Below you will find 12 crystals that contain tungsten with their density of states near the Fermi level, Fermi velocity and formation energy, all of them computed with PBEsol in VASP.

| crystal | structure | DOS within 0.2 eV of the Fermi level (states/eV per atom) | mean Fermi velocity (×10⁵ m/s) | formation energy (eV/atom) |
|---|---|---|---|---|
| HfNi2W | Pmmm | 0.96 | 3.64 | -0.092 |
| TaNbW2 | F-43m | 0.66 | 7.15 | -0.075 |
| AuW | CsCl type | 1.26 | 3.76 | 0.758 |
| VWN | R3m | 0.62 | 3.44 | -0.607 |
| AlCoIrW | P4mm | 0.42 | 4.49 | -0.457 |
| ZrTaW2 | P2/m | 1.08 | 4.42 | 0.096 |
| NbWSiC | R3m | 0.77 | 4.03 | -0.222 |
| RuWSi2 | Heusler | 0.83 | 4.74 | -0.232 |
| MnWB2 | Amm2 | 0.45 | 4.08 | -0.467 |
| TaW2Mo | Cmm2 | 0.39 | 7.38 | -0.068 |
| PtRu2W | Heusler | 1.03 | 3.85 | 0.204 |
| Al2W | I4/mmm | 0.80 | 3.77 | 0.051 |

The lowest formation energy belongs to VWN, at -0.607 eV/atom. The highest belongs to AuW, at 0.758 eV/atom. As a rule, a higher density of states near the Fermi level goes with a higher formation energy in this table, with some exceptions. RuWSi2 and TaW2Mo go against this. The density of states near the Fermi level of RuWSi2 is higher (0.83 states/eV per atom against 0.39 states/eV per atom), but its formation energy is lower than that of TaW2Mo (-0.232 eV/atom against -0.068 eV/atom). HfNi2W and Al2W go against the tendency as well: HfNi2W has the higher density of states near the Fermi level (0.96 states/eV per atom against 0.80 states/eV per atom), yet its formation energy of -0.092 eV/atom is lower than the 0.051 eV/atom of Al2W.